Table of work function and density of states near the Fermi level for films with (11-20) faces

Each row gives the work function and density of states near the Fermi level of one of 17 films with (11-20) faces, as calculated with PBE in VASP. Relaxation of the structures was done first, with LDA.

| crystal | crystal structure | film | work function (eV) | DOS within 0.2 eV of the Fermi level (states/eV per atom) |
|---|---|---|---|---|
| AgAu2Sn(11-20) | P-6m2 | 8.3 Å | 4.31 | 0.318 |
| GaInSb2(11-20) | R3m | 6.6 Å | 4.55 | 0.084 |
| AuSn(11-20) | NiAs type | 8.6 Å | 4.38 | 0.417 |
| Ge3C(11-20) | P3m1 | 3.6 Å | 4.33 | 0.154 |
| WN(11-20) | WC type | 8.5 Å | 4.45 | 0.514 |
| InNi4Sb(11-20) | P-6m2 | 8.4 Å | 4.52 | 0.706 |
| BaSi2(11-20) | P6/mmm | 6.1 Å | 3.27 | 0.452 |
| ZnPd(11-20) | R-3m | 5.7 Å | 4.59 | 0.447 |
| CoIrRu(11-20) | P3m1 | 6.6 Å | 4.51 | 1.313 |
| NiPd(11-20) | R-3m | 7.9 Å | 4.67 | 1.553 |
| ZnCu(11-20) | R-3m | 7.8 Å | 4.02 | 0.282 |
| SiGe2C(11-20) | R3m | 7.1 Å | 4.52 | 0.225 |
| LaCo2Ge(11-20) | R-3m | 8.1 Å | 3.47 | 1.041 |
| SbAs(11-20) | R3m | 4.0 Å | 4.37 | 0.280 |
| Si2GeC(11-20) | R3m | 10.0 Å | 4.43 | 0.309 |
| Al3CoAu(11-20) | P3m1 | 8.2 Å | 4.63 | 0.410 |
| Sn2AsI(11-20) | R-3m | 8.5 Å | 4.18 | 0.147 |

Work function ranges from 3.27 eV for BaSi2(11-20) to 4.67 eV for NiPd(11-20). Knowing the density of states near the Fermi level of a crystal in this table says little about its work function. BaSi2(11-20) and ZnPd(11-20) have nearly the same density of states near the Fermi level (0.452 states/eV per atom and 0.447 states/eV per atom) but clearly different work function (3.27 eV and 4.59 eV).